**Results: maximum shift of a host atom, maximum gap near the Fermi level and defect formation energy for point defects in crystals that contain tellurium**

The table below lists the maximum shift of a host atom, maximum gap near the Fermi level and defect formation energy of 7 point defects in crystals that contain tellurium, which I calculated with r2SCAN in the unnamed code.

```
crystal       crystal structure                                                defect  max. shift of a host atom (Å)  max. gap near the Fermi level (eV)  defect formation energy (eV)
MgZn2Te3                   Imm2  Te vacancy (next to 2 Mg and 2 Zn), cell of 29 atoms                          0.991                               2.047                           3.5
MgTe                  NiAs type                      O interstitial, cell of 49 atoms                          0.850                               1.568                          -1.6
In8TeSeS6                    Cm            In vacancy (site 3 of 6), cell of 31 atoms                          0.654                               0.840                           3.8
Pt2TeSe3                      –            Pt-on-Te antisite, sheet, cell of 24 atoms                          0.490                               0.618                           1.3
Mg2Cd3Te3Se2                 Cm  Mg vacancy (next to 3 Se and 1 Te), cell of 29 atoms                          0.242                               1.778                           4.7
Mo5Te2Se8                     –     Te vacancy (site 2 of 2), sheet, cell of 29 atoms                          0.168                               0.807                           2.3
CdTe                   wurtzite                     Cd interstitial, cell of 37 atoms                          0.125                               0.606                           1.6
```

Of all entries, the Te vacancy in MgZn2Te3 comes out with the largest maximum gap near the Fermi level (2.047 eV). The smallest maximum gap near the Fermi level is that of the Cd interstitial in CdTe, at 0.606 eV. Sorting by maximum gap near the Fermi level roughly sorts by maximum shift of a host atom too, since larger maximum gaps near the Fermi level tend to come with larger maximum shifts of a host atom. An exception is the Mg vacancy in Mg2Cd3Te3Se2: its maximum gap near the Fermi level is larger than that of the In vacancy in In8TeSeS6 (1.778 eV against 0.840 eV), yet its maximum shift of a host atom is smaller (0.242 Å against 0.654 Å). Among the entries, 3 crystals contain magnesium. Their mean maximum gap near the Fermi level is 1.798 eV, while the others average 0.718 eV. Similar maximum gap near the Fermi level does not mean similar maximum shift of a host atom here: the Pt-on-Te antisite in Pt2TeSe3 (0.618 eV, 0.490 Å) and the Cd interstitial in CdTe (0.606 eV, 0.125 Å).

The defects are neutral, and their energies are for atoms exchanged with the pure elements.